For 19 crystals that contain oxygen, we calculated band gap and minimum optical phonon frequency with r2SCAN as implemented in the unnamed code, and the results are collected below. The mean atomic mass simply comes from the formula and is not an output of the calculations.

```
crystal	structure	band gap (eV)	min. optical phonon at Γ (cm⁻¹)	mean atomic mass (u)
Zn3CdO4	P-4m2	0.66	64.3	46.6
K2TaBiO6	P4/mmm	0.00	-129.7	56.4
Sc2O3	P-3m1	3.94	189.2	27.6
AlInCu2O4	P-3m1	1.03	52.7	41.6
WMoO4	Cmmm	0.00	131.7	57.3
Na2O	antifluorite	2.63	245.6	20.7
Ba2ZrSnO6	P4/mmm	3.01	89.6	58.1
Na2MgC2O6	R-3	5.28	108.2	17.3
ZrTiPb2O6	Amm2	2.66	-33.3	64.9
HfSi2SnO8	Cmmm	3.63	91.5	40.1
ScGa2InO6	P-3m1	2.82	100.4	39.5
Lu2O3	C2/m	4.38	51.2	79.6
Ca2In2O5	I4/mmm	0.00	-321.7	43.3
Li2CuO2	Immm	0.80	242.2	21.9
BaSr2Ti3O9	P-3m1	2.22	-138.9	40.0
Mg2TiGeO6	C2/m	2.68	-97.3	26.5
Li2CrO4	Cmcm	2.78	97.5	18.6
Ti3WO8	Immm	0.00	111.0	38.0
CoNiO2	R-3m	0.00	195.8	37.4
```

The band gap and the mean atomic mass appear to vary independently across this table. The phonon table uses a common convention, where imaginary frequencies are written with a minus sign. Such a frequency means the structure cannot stay stable in this form.